Crystals of space group Cm that contain oxygen: effective electron mass and band gap

The table covers 12 crystals of space group Cm that contain oxygen. Their effective electron mass and band gap were obtained from calculations with PBE in CP2K. No calculation is involved in the mean atomic mass. It is fixed by the formula.

| crystal | mean atomic mass (u) | electron mass (mₑ) | band gap (eV) |
|---|---|---|---|
| Sc2HfSiO7 | 37.13 | 2.308 | 4.40 |
| Ba3Ti2SnO9 | 51.36 | 1.397 | 2.50 |
| LaNb2AlO8 | 39.97 | 1.395 | 3.02 |
| Lu2TaPO8 | 57.49 | 1.294 | 2.86 |
| RbLaZrHfO6 | 59.01 | 0.672 | 3.19 |
| ZrHfGe2O8 | 45.25 | 0.617 | 3.29 |
| La2SiGeO7 | 44.59 | 0.503 | 4.23 |
| Sc2GaInO6 | 37.04 | 0.380 | 2.61 |
| Zn2Al3GaO8 | 29.24 | 0.293 | 2.19 |
| MgZnGe2O6 | 33.09 | 0.292 | 1.69 |
| Zn6Al3GaO12 | 33.41 | 0.244 | 1.47 |
| MgZn3Cd2O6 | 45.10 | 0.124 | 0.53 |

The largest effective electron mass belongs to Sc2HfSiO7 and the smallest effective electron mass to MgZn3Cd2O6. Crystals with a larger band gap tend to have a larger effective electron mass as well. Compare La2SiGeO7 and Ba3Ti2SnO9: band gap 4.23 eV and 2.50 eV, effective electron mass 0.503 mₑ and 1.397 mₑ. Despite the larger band gap, La2SiGeO7 has the smaller effective electron mass.